Using SevenNet 0.13.0 at the SevenNet-0 level, the elastic constant C11, maximum zone-centre phonon frequency without LO shift, bulk modulus and elastic constant C44 were computed for 9 crystals that contain carbon, and the table below reports them.

```
crystal   structure  C11 (GPa)  max. phonon at Γ, no LO shift (cm⁻¹)  bulk modulus (GPa)  C44 (GPa)
Hf2CN4        P-3m1        215                                2069.3              160.13         13
Sr6TeCN2     P4/mmm         81                                 403.5               40.57         15
ErNbInC      P6_3mc        155                                 465.1              116.10         33
TiTaCN        P-6m2        427                                 625.7              248.75         47
Hf8C5          R-3m        301                                 666.9              182.26         72
ZrHfC2O8      I-4m2        334                                 912.3              189.12        110
TaCrC2         R-3m        404                                 658.5              254.07        113
HfTa2C3       P-3m1        451                                 591.1              293.05        177
Hf6TaC7        R-3m        444                                 666.5              261.13        180
```

The highest elastic constant C44 in this set belongs to Hf6TaC7 (180 GPa), and the lowest elastic constant C44 belongs to Hf2CN4 (13 GPa). Comparing the columns shows that a higher elastic constant C44 mostly accompanies a higher bulk modulus, even if the pattern has exceptions. The tendency does not hold for Hf2CN4 and Sr6TeCN2. Here the crystal with the higher bulk modulus is Hf2CN4 (160.13 GPa against 40.57 GPa), but the elastic constant C44 of Hf2CN4 (13 GPa) is lower than that of Sr6TeCN2 (15 GPa). A mean elastic constant C44 of 25 GPa is found for the 3 crystals that contain nitrogen, and one of 114 GPa for the remaining crystals.